**Crystals that contain europium: net spin moment per atom and volume per atom**

The table lists the net spin moment per atom and volume per atom of 12 crystals that contain europium. All values were calculated with PBE+U in VASP.

```
crystal,net moment per atom (μB),volume per atom (Å³)
K3Eu2AuAs2 (P6_3/mmc),1.96,34.14
Eu2TeS (P4/mmm),3.50,32.27
EuGa2Se4 (Cccm),1.00,27.63
EuMgAg (Pnma),2.42,27.40
Eu2Pd2Sn (P4/mbm),2.85,25.07
Eu2Zn5Pb (Cmcm),1.83,23.11
LiEuGe2 (Pnma),0.00,22.60
Eu2Zn5Sb (Cmcm),1.79,22.43
Eu2Os12As7 (P-6),0.64,16.38
EuAl9Fe3 (C2/m),0.28,15.46
EuPd4C4 (P4_2/nmc),0.70,12.92
Eu2MgTi3O9 (Fmm2),0.47,11.60
```

The net spin moment per atom and the volume per atom tend to rise together. A larger net spin moment per atom usually comes with a larger volume per atom. Compare EuPd4C4 and LiEuGe2. The net spin moment per atom of EuPd4C4 is larger: 0.70 μB against 0.00 μB. But its volume per atom is smaller: 12.92 Å³ against 22.60 Å³. Of all entries, Eu2TeS has the largest net spin moment per atom: 3.50 μB. At the other end is LiEuGe2, with 0.00 μB.